Calculated maximum atomic spin moments for crystals that contain gold

This table holds the calculated maximum atomic spin moments of 17 crystals that contain gold. The calculations were done in VASP 6.6.1 at the r2SCAN level. Before these calculations, all structures were relaxed with PBEsol. The mean atomic mass in the table is not a calculated result. It follows directly from the formula.

| crystal | structure | max. spin moment of an atom (μB) | mean atomic mass (u) |
|---|---|---|---|
| EuAu5 | P6/mmm | 6.521 | 189.47 |
| LaGdAu4 | F-43m | 6.913 | 180.67 |
| HoAuSn | half-Heusler | 3.579 | 160.20 |
| EuAg2Au3 | P6/mmm | 6.571 | 159.77 |
| Eu2AuGe | Heusler | 6.436 | 143.38 |
| Eu4AgAuGe2 | P4/mmm | 6.448 | 132.24 |
| MnFeAu2 | Pmmm | 4.081 | 126.18 |
| ErScGaAu | F-43m | 2.807 | 119.73 |
| NdAu2Si2 | I4/mmm | 2.837 | 118.87 |
| In4CoAg6Au | Cm | 1.697 | 113.53 |
| Mn2Au | Fmmm | 3.700 | 102.28 |
| ErNi4Au | F-43m | 2.766 | 99.83 |
| Ni3Au | Cu3Au type | 0.690 | 93.26 |
| Mn2ZnAu | P4/mmm | 3.922 | 93.06 |
| Mn2AuSi | P4/mmm | 2.965 | 83.73 |
| Sr2CrAuO4 | P4/mmm | 3.533 | 61.03 |
| AlFe3AuB7 | Pm | 0.545 | 38.93 |

In most cases, the crystal with the larger maximum atomic spin moment also has the higher mean atomic mass. Mn2ZnAu and ErScGaAu go against this tendency. With a maximum atomic spin moment of 3.922 μB, Mn2ZnAu is above ErScGaAu (2.807 μB), while the mean atomic mass of Mn2ZnAu, 93.06 u, is lower than that of ErScGaAu, 119.73 u. If you take only the 4 crystals that contain europium, the mean maximum atomic spin moment is 6.494 μB, compared with 3.080 μB for the rest.